Band gap and density of crystals of space group C2/m

Calculated values of the band gap and density for 14 crystals of space group C2/m are summarized below. The calculations used LDA as implemented in CP2K 2026.2.

```
crystal,band gap (eV),density (g/cm³)
CaMg2Hg3O6,2.0,7.728
InAs,0.0,7.356
La2Sc2InN5,0.2,6.559
NaBiO3,1.1,6.339
MgZn2O3,1.8,5.972
In4Te3S3,0.0,5.911
Al2GaTe3,0.0,5.785
Sn2OF2,2.1,5.636
SiGe7,0.4,5.179
SiGeSn,0.0,5.003
V2ZnO6,2.0,4.673
Na3ScIn2S6,1.7,3.733
Sc2Si2O7,4.4,3.503
B2PN,0.3,2.323
```

The data give no clear sign that the band gap depends on the density. The 6 crystals that contain oxygen have a mean band gap of 2.2 eV, the others one of 0.3 eV. For MgZn2O3 and In4Te3S3, the density is nearly the same, 5.972 g/cm³ and 5.911 g/cm³, whereas the band gap differs clearly, 1.8 eV compared with 0.0 eV. The calculations say nothing about whether all of these crystals can be made, and several of them exist so far only on paper.